Lattice parameter b, lattice parameter a and band gap for a set of crystals of space group Fddd that contain selenium

The table below lists the lattice parameter b, lattice parameter a and band gap of 6 crystals of space group Fddd that contain selenium, calculated with r2SCAN in the unnamed plane-wave code.

| crystal | b (Å) | a (Å) | band gap (eV) |
|---|---|---|---|
| Ag2SeO4 | 11.062 | 5.8169 | 0.9 |
| K2Ag2GeSe4 | 13.877 | 6.6655 | 1.6 |
| K2Au2GeSe4 | 13.754 | 6.4306 | 1.7 |
| K2Li2GeSe4 | 13.649 | 6.5600 | 1.9 |
| K2Na2GeSe4 | 14.273 | 7.2909 | 2.0 |
| Na2SeO4 | 10.088 | 6.0898 | 4.4 |

A larger lattice parameter a generally goes together with a larger lattice parameter b in this table. K2Li2GeSe4 and K2Au2GeSe4 run against this tendency. K2Li2GeSe4 has the larger lattice parameter a of the two (6.5600 Å against 6.4306 Å), yet its lattice parameter b is smaller (13.649 Å against 13.754 Å). Of the crystals in the table, K2Na2GeSe4 has the largest lattice parameter b (14.273 Å) and Na2SeO4 the smallest (10.088 Å).